Results for crystals that contain gallium: Young's modulus and transverse speed of sound

For 16 crystals that contain gallium, we calculated Young's modulus and transverse speed of sound with PBE as implemented in the unnamed code, and the results are collected below.

\begin{tabular}{lrr}
\hline
crystal & Young's modulus (GPa) & transverse speed of sound (km/s) \\
\hline
GaInSb2 (P-4m2) & 57.47 & 2.06 \\
Al2Ga2SbAs2P (P2) & 95.12 & 3.01 \\
GaInO3 (R-3) & 181.58 & 3.21 \\
GaInP2 (R3m) & 96.27 & 2.98 \\
ScGa5N6 (P3m1) & 205.76 & 3.84 \\
Sc3Al2GaN6 (R3) & 166.04 & 4.11 \\
AlGaAsN (Pmm2) & 128.24 & 3.27 \\
AlGa5N6 (Cm) & 265.88 & 4.40 \\
ScAlGa2N4 (Cm) & 318.40 & 4.77 \\
ScGaO3 (R32) & 203.96 & 3.97 \\
LaGaB2O6 (R3) & 94.80 & 2.80 \\
GaInS3 (R3c) & 47.67 & 1.96 \\
ScAl3Ga2N6 (P3m1) & 225.36 & 4.60 \\
Ga2MoO6 (P4\_2/mnm) & 230.74 & 3.95 \\
AlGa4P5 (I-4m2) & 124.23 & 3.71 \\
Ga2S3 (Cc) & 53.98 & 2.56 \\
\hline
\end{tabular}

Of all entries, ScAlGa2N4 has the highest transverse speed of sound, at 4.77 km/s, and GaInS3 the lowest, at 1.96 km/s. There is a clear tendency in the table for a higher transverse speed of sound to come with a higher Young's modulus. The tendency does not hold for Sc3Al2GaN6 and ScGa5N6. The transverse speed of sound is 4.11 km/s for Sc3Al2GaN6 and 3.84 km/s for ScGa5N6, while the Young's modulus is 166.04 GPa and 205.76 GPa respectively, so the Young's modulus of Sc3Al2GaN6 is lower. Taking the 4 crystals that contain indium on their own gives a mean transverse speed of sound of 2.55 km/s, against 3.75 km/s for the others.